This table holds calculated density and lattice parameter a for 16 crystals with the Heusler structure. The method was WC, run in GPAW.

| crystal | density (g/cm³) | a (Å) |
|---|---|---|
| GaPt2Re | 17.717 | 6.234 |
| GaPt2W | 17.317 | 6.274 |
| BeGaPt2 | 14.668 | 5.966 |
| MnGaPt2 | 14.665 | 6.155 |
| TaAlFe2 | 10.501 | 5.869 |
| MnNi2Sn | 9.088 | 5.969 |
| MnInNi2 | 8.981 | 5.966 |
| ZrCdCu2 | 8.743 | 6.310 |
| LiInAg2 | 8.106 | 6.515 |
| MgNi2Sn | 7.625 | 6.099 |
| MgZnNi2 | 6.941 | 5.830 |
| Mg2ZnPd | 5.627 | 6.384 |
| LiMg2Hg | 5.576 | 6.732 |
| LiMg2Tl | 5.233 | 6.910 |
| LiAl2Ni | 3.961 | 5.854 |
| LiAl2Cu | 3.805 | 6.011 |

The density ranges from 3.805 g/cm³ for LiAl2Cu to 17.717 g/cm³ for GaPt2Re. Knowing the lattice parameter a of a crystal here does not help to guess its density. With 5.966 Å and 5.969 Å, BeGaPt2 and MnNi2Sn are nearly level in lattice parameter a. In density they differ clearly: 14.668 g/cm³ against 9.088 g/cm³.